## Computed minimum direct gap and electron affinity of selected films with (110) faces

We calculated the minimum direct gap and electron affinity of 13 films with (110) faces with LDA, using SIESTA. The results are summarized in the table.

```
crystal         crystal structure                     film  minimum direct gap (eV)  electron affinity (eV)
CsCl(110)                       –  14 Å, Cl at the surface                      4.9                    0.43
Cs5Br2Cl3(110)                  –  14 Å, Br at the surface                      4.4                    0.78
NaH(110)                rock salt                    6.8 Å                      3.6                    1.35
Cs5I2Cl3(110)                   –   14 Å, I at the surface                      3.4                    1.55
SrSe(110)               rock salt                   19.7 Å                      1.8                    2.09
CsK2I3(110)                     –   10 Å, K at the surface                      2.8                    2.27
MgO(110)                rock salt                   17.9 Å                      2.2                    2.36
SnC(110)              zinc blende          5.3 Å, H-capped                      2.7                    2.52
Si(110)                   diamond          3.8 Å, H-capped                      2.1                    3.15
ZnTe(110)             zinc blende                   10.9 Å                      1.9                    3.39
InSb(110)                       –   9 Å, Sb at the surface                      0.8                    3.99
MgGeAs2(110)                I-42d                   10.6 Å                      0.9                    4.41
HgSe(110)             zinc blende                    8.7 Å                      0.8                    4.66
```

As a rule, the minimum direct gap is smaller where the electron affinity is larger, though the trend is not strict. For SnC(110) and SrSe(110), the relation is reversed. The electron affinity of SnC(110) is larger (2.52 eV against 2.09 eV), but its minimum direct gap is larger (2.7 eV against 1.8 eV).